Crystals of space group Cmmm: net spin moment per atom, density and formation energy

For 12 crystals of space group Cmmm, the net spin moment per atom, density and formation energy below were calculated with PBEsol in the unnamed code.

\begin{tabular}{lrrr}
\hline
crystal & net moment per atom (μB) & density (g/cm³) & formation energy (eV/atom) \\
\hline
Fe7Pt & 2.31 & 10.264 & -0.0138 \\
FeCoNi6 & 1.06 & 9.216 & -0.0258 \\
Mn3CoIr2Ge6 & 0.44 & 9.508 & -0.1450 \\
Mn3Co2RuGe6 & 0.46 & 7.842 & -0.1748 \\
VAsBr & 0.00 & 5.498 & -0.3156 \\
Mn2AlB2 & 0.14 & 5.960 & -0.5326 \\
Fe4WTeO12 & 0.26 & 6.959 & -1.4356 \\
MnCrO4 & 0.15 & 5.176 & -1.8502 \\
V3PbO8 & 0.18 & 6.247 & -2.0109 \\
V3RuO8 & 0.04 & 5.452 & -2.1122 \\
TiV3O8 & 0.25 & 4.640 & -2.5891 \\
LaGdCuO4 & 1.00 & 7.593 & -2.6909 \\
\hline
\end{tabular}

Where the density is higher, the net spin moment per atom tends to be larger as well. The tendency does not hold for VAsBr against TiV3O8. With a density of 5.498 g/cm³ against 4.640 g/cm³, VAsBr still has a net spin moment per atom of 0.00 μB, which is smaller than the 0.25 μB of TiV3O8.

At 2.31 μB, the net spin moment per atom of Fe7Pt is the largest. At 0.00 μB, that of VAsBr is the smallest. Those that contain iron, 3 in all, average 1.21 μB in net spin moment per atom. The remaining crystals average 0.30 μB.